**Crystals that contain copper: band gaps**

Below are 14 crystals that contain copper. The columns give their band gaps. These values come from revPBE+D3(BJ) calculations in GPAW. The structures used here come from a relaxation with PBE. The mean atomic mass is a property of the formula. The calculations do not produce it.

| crystal | structure | mean atomic mass (u) | band gap (eV) |
|---|---|---|---|
| AlInCu2O4 | P-3m1 | 42 | 0.63 |
| KCuCl3 | cubic perovskite | 42 | 0.00 |
| Cu2O | Pn-3m | 48 | 0.49 |
| SrCu2O2 | I4_1/amd | 49 | 1.81 |
| AlInCu2S4 | P-3m1 | 50 | 1.26 |
| CsCu2Cl3 | Cmcm | 61 | 2.04 |
| GaCu3 | P6_3/mmc | 65 | 0.00 |
| Al2CuAg2 | Immm | 67 | 0.00 |
| AlInCu2Se4 | P-3m1 | 73 | 0.58 |
| CsCu2Br3 | Cmcm | 83 | 1.84 |
| La2AlCu | P4/mmm | 92 | 0.00 |
| La2CuSi | P4/mmm | 92 | 0.00 |
| La2GaCu | P4/mmm | 103 | 0.00 |
| CsCu2I3 | Cmcm | 107 | 2.20 |

Only one element differs along CsCu2Cl3 2.04 eV, CsCu2Br3 1.84 eV, CsCu2I3 2.20 eV. It moves down its group. The band gap does not follow a single direction. No clear link between the band gap and the mean atomic mass appears in this table. 3 crystals contain caesium. Their mean band gap is 2.03 eV. The mean for the others is 0.43 eV. Compare SrCu2O2 with CsCu2Br3. Their band gaps are close, 1.81 eV and 1.84 eV. Their mean atomic masses are not, 49 u and 83 u.